# Computed effective electron mass and band gap for crystals that contain phosphorus

The effective electron mass and band gap below are computed values. We got them with WC in GPAW, for 19 crystals that contain phosphorus. Before these runs, the structures had already been relaxed, using PBEsol.

```
crystal,structure,electron mass (mₑ),band gap (eV)
Si2P2O,Cmc2_1,0.418,1.2
InPO4,P3_121,0.544,3.1
AlGaInP3,P3m1,0.116,1.1
GaIn2P3,I-4m2,0.066,0.8
InPN2O,Cm,0.446,2.3
Al2GaSbP2,I-4m2,0.354,0.9
LiIn3P2Te2,P-4m2,0.090,0.7
Al2InAsP2,P3m1,0.338,0.7
Ga2InAs2P,I-4m2,0.029,0.4
BPO4,I-4,0.861,7.8
AlGa3P4,P-43m,0.309,1.5
Al2BAsP2,P3m1,0.338,0.9
GaInP2N4O2,P1,0.514,3.1
In5AsP4,I-4,0.028,0.3
Li3PO4,I-42m,0.616,6.0
CdP2O6,C2/m,0.351,3.0
AlGa3P4,P3m1,0.282,1.4
Al2BSbP2,P3m1,0.349,0.7
NaPTeSe,R3m,0.130,0.7
```

Put the effective electron mass next to the band gap. Mostly, when one goes up, so does the other. But look at Al2BSbP2 and AlGaInP3. Al2BSbP2 has the larger effective electron mass, 0.349 mₑ against 0.116 mₑ. Yet its band gap is smaller: 0.7 eV against 1.1 eV. Put Al2GaSbP2 and AlGa3P4 (P-43m) side by side as well. Effective electron mass: 0.354 mₑ for Al2GaSbP2, 0.309 mₑ for AlGa3P4 (P-43m). So Al2GaSbP2 is the one with the larger effective electron mass. Band gap: 0.9 eV for Al2GaSbP2, 1.5 eV for AlGa3P4 (P-43m). Here the band gap of Al2GaSbP2 is the smaller one.

One thing about WC: its band gaps are usually smaller than the measured ones. Calculations like these do not show if all these crystals can be made. Some of them exist only on paper.